Comparing films with (010) faces that contain nitrogen by band gap, ionisation energy and mean nearest-neighbour distance

For 9 films with (010) faces that contain nitrogen, we calculated the band gap, ionisation energy and mean nearest-neighbour distance with PBE, using the unnamed plane-wave code, and gathered the results in the table.

```
crystal            crystal structure                     film  band gap (eV)  ionisation energy (eV)  mean nearest-neighbour distance (Å)
In4As2PN(010)                     Cm                    8.3 Å          0.772                    5.12                               2.3766
ScAlGaN3(010)                   C2/c                    4.6 Å          0.864                    4.06                               2.0635
YSc3Al2In3N9(010)                  –   7 Å, Al at the surface          0.783                    4.68                               2.1727
AlGaB2N4(010)                      –  10 Å, Ga at the surface          1.562                    5.13                               1.6642
YScInN3(010)                       –    7 Å, Y at the surface          1.198                    3.89                               2.2947
SiGeN2O(010)                      Cm                    9.0 Å          1.825                    6.52                               1.6995
AlGa4InN6(010)                    Cm                   14.7 Å          1.594                    6.01                               1.9318
YGaIn2N4(010)                     Cm                    5.4 Å          0.530                    4.45                               2.0300
YSc2N3(010)                     C2/m                    9.9 Å          0.622                    2.90                               2.1486
```

Look down the table and a trend appears: crystals whose band gap is larger usually have an ionisation energy that is higher. YScInN3(010) and In4As2PN(010) go against this trend. YScInN3(010) has the larger band gap (1.198 eV against 0.772 eV), yet its ionisation energy is lower, at 3.89 eV against 5.12 eV.

No crystal in the table exceeds the band gap of SiGeN2O(010), at 1.825 eV, and none falls below that of YGaIn2N4(010), at 0.530 eV. The 4 crystals that contain yttrium have a mean band gap of 0.783 eV, compared with 1.323 eV for the rest.